We start from a table of 12 sheets that contain gallium. For each one it gives the energy above the bulk and band gap, as calculated with PBE+D3(BJ) in GPAW 26.7.0.

| crystal | form | energy above the bulk (J/m²) | band gap (eV) |
|---|---|---|---|
| Ga4SeS3 | 2 layers | 0.294 | 1.79 |
| Ga6TeSe3S2 | single layer | 0.295 | 2.01 |
| AlGaTe2 | single layer | 0.296 | 1.88 |
| Ga3SeS2 | 2 layers | 0.301 | 1.76 |
| GaIn5Se5S | single layer | 0.301 | 1.67 |
| Ga5InTe5Se | single layer | 0.322 | 1.32 |
| Li3AlGa2S6 | single layer | 0.337 | 2.76 |
| GaTlSeS | 4 layers | 0.338 | 0.00 |
| GaIn2Te4 | single layer | 0.363 | 0.00 |
| GaCuSb2Se5 | single layer | 0.433 | 0.00 |
| Al2GaInSe6 | single layer | 0.440 | 0.39 |
| GaSbTe3 | 2 layers | 0.513 | 0.00 |

The highest energy above the bulk in the table is that of GaSbTe3, at 0.513 J/m². At the other end stands Ga4SeS3, with 0.294 J/m². Here the band gap and the energy above the bulk tend to move in opposite directions. Check Li3AlGa2S6 and Ga4SeS3 for yourself. Li3AlGa2S6 has the larger band gap (2.76 eV, against 1.79 eV for Ga4SeS3), yet its energy above the bulk (0.337 J/m²) is higher than that of Ga4SeS3 (0.294 J/m²). Splitting the table helps: the 6 crystals that contain sulfur average 0.311 J/m² in energy above the bulk, while the others average 0.395 J/m².